Computed volume per atom, band gap and maximum zone-centre phonon frequency without LO shift of selected crystals that contain oxygen

For 6 crystals that contain oxygen, the volume per atom, band gap and maximum zone-centre phonon frequency without LO shift given here were calculated with PBEsol, using Quantum ESPRESSO 7.5.

```
crystal                    volume per atom (Å³)  band gap (eV)  max. phonon at Γ, no LO shift (cm⁻¹)
Sc2O3 (R-3c)                             11.505            4.2                                639.53
YNbO4 (P2/c)                             12.027            3.4                                795.87
Ba2NbAlO6 (Fm-3m)                        12.578            3.1                                754.74
Sr2HfTiO6 (I4/m)                         12.624            2.8                                819.84
HfSnO3 (cubic perovskite)                13.833            1.7                                593.97
MgHg2O3 (P3m1)                           15.271            0.0                                573.31
```

Ordered by volume per atom, the crystals stand in exactly reverse order of band gap, with no crystal out of place. The band gap ranges from 0.0 eV for MgHg2O3 to 4.2 eV for Sc2O3.